Table: substitution energy, distance to the site's neighbours and change in volume per atom for point defects in crystals that contain bismuth

I calculated the substitution energy, distance to the site's neighbours and change in volume per atom of 11 point defects in crystals that contain bismuth with r2SCAN in the unnamed code. The results are in the table.

| crystal | crystal structure | defect | substitution energy (eV) | mean distance to neighbours (Å) | change in volume (%) |
|---|---|---|---|---|---|
| SrBi2O6 | P-31m | Ti-doped, cell of 27 atoms | -5.0 | 1.972 | -2.3 |
| Cu3BiSe4 | I-42m | Zr-doped, cell of 32 atoms | -3.0 | 2.573 | -1.0 |
| AlGaBi2O6 | R3 | Mg-doped, cell of 40 atoms | -1.3 | 2.220 | -2.5 |
| Bi2TeO2 | I4/mmm | Se-doped, cell of 25 atoms | -0.4 | 3.712 | -1.5 |
| YScPt2Bi2 | P-4m2 | Sn-doped, cell of 24 atoms | -0.4 | 2.750 | -0.5 |
| Li2MgBi | P4/mmm | Sb-doped, cell of 32 atoms | -0.3 | 3.050 | -0.8 |
| GaIn3BiAs3 | Amm2 | Se-doped, cell of 32 atoms | -0.1 | 2.781 | 1.3 |
| Bi2SeO2 | I4/mmm | Te-doped, cell of 25 atoms | 0.6 | 3.594 | 2.0 |
| BiVO4 | I4_1/amd | Ti-doped, cell of 36 atoms | 0.8 | 1.816 | -0.5 |
| LuScPt2Bi2 | R3m | Au-doped, cell of 24 atoms | 1.6 | 2.904 | 1.3 |
| Ti4Bi2O11 | C2/m | S-doped, cell of 34 atoms | 4.2 | 2.354 | 4.8 |

The change in volume per atom ranges from -2.5 % for Mg-doped AlGaBi2O6 to 4.8 % for S-doped Ti4Bi2O11. There is a tendency for the change in volume per atom to be larger in crystals whose substitution energy is higher. Not every pair follows the tendency. Ti-doped BiVO4 has a higher substitution energy than Se-doped GaIn3BiAs3 (0.8 eV against -0.1 eV), yet its change in volume per atom of -0.5 % is smaller than the 1.3 % of Se-doped GaIn3BiAs3.